## The band gap, ionisation energy and electron affinity of films that contain phosphorus

For 12 films that contain phosphorus, the table gives the band gap, ionisation energy and electron affinity. The values come from calculations with PBEsol+D3, carried out in SIESTA. The calculations start from structures relaxed with another method, PBEsol.

```
crystal            crystal structure                     film  band gap (eV)  ionisation energy (eV)  electron affinity (eV)
Be3Si3AsP5(11-20)                  –  11 Å, As at the surface          0.165                   5.123                     5.0
B10As2P3N5(11-20)                  –   7 Å, As at the surface          0.206                   4.818                     4.6
Be3Si3SbP5(11-20)                  –  11 Å, Sb at the surface          0.210                   4.851                     4.6
Ga5As3P2(11-20)                  R3m                    5.9 Å          0.235                   5.088                     4.9
B10Sb2P3N5(11-20)                  –   7 Å, Sb at the surface          0.351                   4.396                     4.0
Ga2SbP(110)                        –    9 Å, P at the surface          0.409                   4.742                     4.3
Ga2AsP(100)                    P-4m2                    9.8 Å          0.752                   4.957                     4.2
Mg3P2(11-20)                   P-3m1                    8.3 Å          0.967                   4.222                     3.3
Al5As4P(010)                      Cm                    8.0 Å          1.105                   5.341                     4.2
Al4GaP5(11-20)                   R3m                    7.7 Å          1.231                   5.518                     4.3
AlGa2As2P(11-20)                P3m1                    4.0 Å          1.782                   5.423                     3.6
AlIn3P4(11-20)                  P3m1                    8.1 Å          1.783                   5.383                     3.6
```

The electron affinity mostly falls as the band gap rises. One exception is Al4GaP5(11-20). Its band gap of 1.231 eV exceeds the 0.351 eV of B10Sb2P3N5(11-20), but its electron affinity (4.3 eV) is larger than that of B10Sb2P3N5(11-20) (4.0 eV). At 1.783 eV, the band gap of AlIn3P4(11-20) is the largest in the table. At the other end stands Be3Si3AsP5(11-20), with 0.165 eV.